Results for crystals of space group C2/m that contain sulfur: mean nearest-neighbour distance and density

Using VASP, the mean nearest-neighbour distance and density of 8 crystals of space group C2/m that contain sulfur were calculated with PBE. The results are tabulated below. The mean atomic mass is not a calculated result. It follows directly from the chemical formula.

| crystal | mean nearest-neighbour distance (Å) | mean atomic mass (u) | density (g/cm³) |
|---|---|---|---|
| S | 2.266 | 32.1 | 2.6 |
| Cs2LaLuS4 | 2.948 | 88.5 | 4.8 |
| Ge6Se5S | 2.781 | 71.9 | 5.4 |
| Sn6Se5S | 2.977 | 94.9 | 5.8 |
| Cd5SeS4 | 2.718 | 76.9 | 6.0 |
| Cd4SeS3 | 2.739 | 78.1 | 6.0 |
| Cd6Se5S | 2.815 | 91.8 | 6.6 |
| Pb6Se5S | 3.059 | 139.2 | 7.8 |

Where the mean nearest-neighbour distance is larger, the mean atomic mass is usually higher too. One exception is given by Cs2LaLuS4 and Cd6Se5S, with values of mean nearest-neighbour distance of 2.948 Å and 2.815 Å and values of mean atomic mass of 88.5 u and 91.8 u. Here the crystal with the larger mean nearest-neighbour distance, Cs2LaLuS4, has the lower mean atomic mass. The mean nearest-neighbour distance increases steadily down the group in the series Ge6Se5S 2.781 Å, Sn6Se5S 2.977 Å, Pb6Se5S 3.059 Å, in which only one element is varied.